The table gives calculated mean nearest-neighbour distance, density of states near the Fermi level and density for 10 crystals that contain platinum. The calculations were done in VASP 6.6.1 at the rSCAN level.

<table>
<tr><th>crystal</th><th>mean nearest-neighbour distance (Å)</th><th>DOS within 0.2 eV of the Fermi level (states/eV per atom)</th><th>density (g/cm³)</th></tr>
<tr><td>TiPt6Si2 (P-6)</td><td>2.492</td><td>0.212</td><td>15.684</td></tr>
<tr><td>LuPtSn (P-62m)</td><td>2.838</td><td>0.297</td><td>13.011</td></tr>
<tr><td>Ni2PtIrSi2Ge2 (Pm)</td><td>2.343</td><td>0.240</td><td>10.460</td></tr>
<tr><td>LiIn2Pt (Heusler)</td><td>2.837</td><td>0.231</td><td>10.197</td></tr>
<tr><td>Li2Cd4AuPt (R3m)</td><td>2.763</td><td>0.262</td><td>9.949</td></tr>
<tr><td>Ni2PdPtSi2Ge2 (Pm)</td><td>2.346</td><td>0.245</td><td>9.117</td></tr>
<tr><td>Al4AgPtRu2 (R-3m)</td><td>2.594</td><td>0.561</td><td>9.097</td></tr>
<tr><td>Al5CuPt2 (Pm)</td><td>2.543</td><td>0.258</td><td>8.333</td></tr>
<tr><td>Al3Pt (Cu3Au type)</td><td>2.756</td><td>0.420</td><td>7.745</td></tr>
<tr><td>LiPtF6 (R-3)</td><td>1.914</td><td>0.937</td><td>5.643</td></tr>
</table>

LiPtF6 comes out with the highest density of states near the Fermi level in the table, 0.937 states/eV per atom, while TiPt6Si2 has the lowest, 0.212 states/eV per atom. Most of the time, the crystals whose density is higher are the ones whose density of states near the Fermi level is lower. One case that goes against this is LuPtSn compared with Ni2PdPtSi2Ge2. With a density of 13.011 g/cm³ against 9.117 g/cm³, LuPtSn has the higher density, but its density of states near the Fermi level of 0.297 states/eV per atom is higher than the 0.245 states/eV per atom of Ni2PdPtSi2Ge2. Calculations like these do not tell us whether all of these crystals can actually be made, and some of them exist only on paper.